# Calculated volume per atom and density of crystals of space group Cmmm that contain tin

Calculated with PBE in VASP, the volume per atom and density of 17 crystals of space group Cmmm that contain tin are collected in the table below. The mean atomic mass is not a calculated result but follows from the formula.

```
crystal   volume per atom (Å³)  mean atomic mass (u)  density (g/cm³)
SnBi2O                    23.4                 138.2             9.82
SnPb3Se4                  29.5                 132.0             7.42
AgSn2                     24.7                 115.1             7.74
SiSn4                     27.0                 100.6             6.19
AlSn4                     27.5                 100.4             6.06
Sn2As2Se                  32.1                  93.2             4.82
Sn3TeS2                   31.1                  91.3             4.88
Ge5Sn                     21.0                  80.3             6.35
SnS                       23.2                  75.4             5.39
Sn2TeO3                   17.9                  68.8             6.37
Sn3P4                     25.5                  68.6             4.47
PdSnS4                    21.5                  58.9             4.54
BeSn2S3                   22.3                  57.1             4.26
Mg3Sn2N2                  24.6                  48.3             3.26
Zr3SnO8                   13.0                  43.4             5.55
Ge3SnO8                   10.4                  38.7             6.16
MgSnO4                    12.3                  34.5             4.64
```

Taken over the whole table, a higher mean atomic mass is mostly found together with a higher density. The tendency does not hold for Ge3SnO8 and Sn2As2Se. Of the two, Ge3SnO8 has the higher density (6.16 g/cm³ against 4.82 g/cm³), while its mean atomic mass is lower: 38.7 u against 93.2 u. In spite of the heavier atoms of Sn2As2Se, each one takes up 32.1 Å³ against 10.4 Å³ in Ge3SnO8, and this makes Sn2As2Se the less dense crystal.